**Table of density and mean nearest-neighbour distance for crystals that contain molybdenum**

For 11 crystals that contain molybdenum, the density and mean nearest-neighbour distance given below were calculated with EAM using LAMMPS.

\begin{tabular}{lrrr}
\hline
crystal & structure & density (g/cm³) & mean nearest-neighbour distance (Å) \\
\hline
AlWMo2 & P2/m & 10.22 & 2.695 \\
TaCo3Ni3Mo & Pm & 10.80 & 2.503 \\
TaMo6 & Fmmm & 11.29 & 2.729 \\
WMo3 & Fm-3m & 12.43 & 2.736 \\
TaMo2 & I4/mmm & 12.66 & 2.762 \\
W3Mo4 & Fmmm & 14.09 & 2.732 \\
WMo & Cmm2 & 14.70 & 2.736 \\
TaW3Mo3 & Cm & 15.05 & 2.731 \\
W3Mo2 & I4/mmm & 15.60 & 2.737 \\
W5Mo2 & I4/mmm & 16.60 & 2.740 \\
Pt3Mo & I4/mmm & 18.42 & 2.788 \\
\hline
\end{tabular}

A larger mean nearest-neighbour distance tends to go with a higher density, although not in every case. One departure from the trend concerns TaMo2 and TaW3Mo3. The mean nearest-neighbour distance is 2.762 Å for TaMo2 and 2.731 Å for TaW3Mo3, while the density is 12.66 g/cm³ and 15.05 g/cm³ respectively, so the density of TaMo2 is lower. Of all entries, the largest mean nearest-neighbour distance belongs to Pt3Mo (2.788 Å) and the smallest mean nearest-neighbour distance to TaCo3Ni3Mo (2.503 Å). TaMo6 and TaW3Mo3 have nearly the same mean nearest-neighbour distance (2.729 Å and 2.731 Å) but clearly different values of the density, at 11.29 g/cm³ and 15.05 g/cm³.